### Crystals of three elements and their Poisson's ratio and bulk modulus

I ran PET-OMAD-S+D3(BJ) calculations in UPET for 14 crystals of three elements. The table gives their Poisson's ratio and bulk modulus. Mean atomic mass needs no calculation here. The formula alone gives it.

```
crystal,structure,Poisson's ratio,mean atomic mass (u),bulk modulus (GPa)
ZnIn2Se4,Aem2,0.28,87.3,40.4
AlGa2Sb3,C222_1,0.28,88.6,54.1
As2Te2Se,R3m,0.33,96.8,59.9
Al2In3As5,Imm2,0.31,77.3,63.9
Zr3Si3N8,P-6,0.39,33.6,72.2
W2TeS3,Pmn2_1,0.24,98.6,81.6
MgSnN2,I-42d,0.31,42.8,132.4
Sc5In3N8,P3m1,0.32,42.6,160.7
ZrSiC2,P6_3mc,0.36,35.8,166.1
Ti3Si3N8,P-6,0.38,24.3,176.8
B4As3N,P-43m,0.20,35.3,179.7
KTaO3,cubic perovskite,0.24,53.6,200.3
YSc4N5,Immm,0.19,33.9,201.9
B4AsN3,P-43m,0.19,20.0,272.3
```

Crystals with a higher mean atomic mass mostly have a lower bulk modulus. It is a tendency, not a strict rule. KTaO3 and Zr3Si3N8 go against this. KTaO3 has the higher mean atomic mass, 53.6 u against 33.6 u. Yet its bulk modulus is higher, 200.3 GPa against 72.2 GPa. Zr3Si3N8 has a mean atomic mass of 33.6 u and YSc4N5 one of 33.9 u, nearly the same. The bulk modulus is 72.2 GPa for Zr3Si3N8 but 201.9 GPa for YSc4N5. Averaged over the 7 crystals that contain nitrogen, the bulk modulus is 170.9 GPa. For the rest it is 95.2 GPa.